Calculations with PBEsol in the unnamed plane-wave code provided the bulk modulus, volume per atom and elastic constant C44 of the 10 crystals that contain vanadium collected in the following table.

```
crystal          bulk modulus (GPa)  volume per atom (Å³)  C44 (GPa)
Ta2VCN2 (P3m1)               331.94                10.141      189.3
V4Pd5 (I4/mmm)               215.10                13.808       72.5
Nb2VCN2 (P-6m2)              317.45                10.128      171.3
VWC2 (R3m)                   241.24                11.880       59.4
HfNbVN3 (I4mm)               294.50                10.353       46.2
V3Pd2 (I4/mmm)               200.23                13.598       77.1
Ti7VC4 (R3m)                 146.87                12.720       56.4
V3Cu2 (I4/mmm)               190.78                12.334       68.1
VGa3O7 (R3m)                 142.44                11.930       58.0
ZrVSi2 (P4/mmm)              126.44                16.714       16.9
```

Of all the entries, ZrVSi2 shows the largest volume per atom (16.714 Å³), while Nb2VCN2 shows the smallest volume per atom (10.128 Å³). The table shows a tendency for the bulk modulus to decrease as the volume per atom increases, such that crystals with a larger volume per atom mostly have a lower bulk modulus. A counterexample is provided by V4Pd5 and VGa3O7. With a volume per atom of 13.808 Å³, V4Pd5 exceeds the 11.930 Å³ of VGa3O7 in this respect, yet its bulk modulus is higher: 215.10 GPa, as opposed to 142.44 GPa for VGa3O7.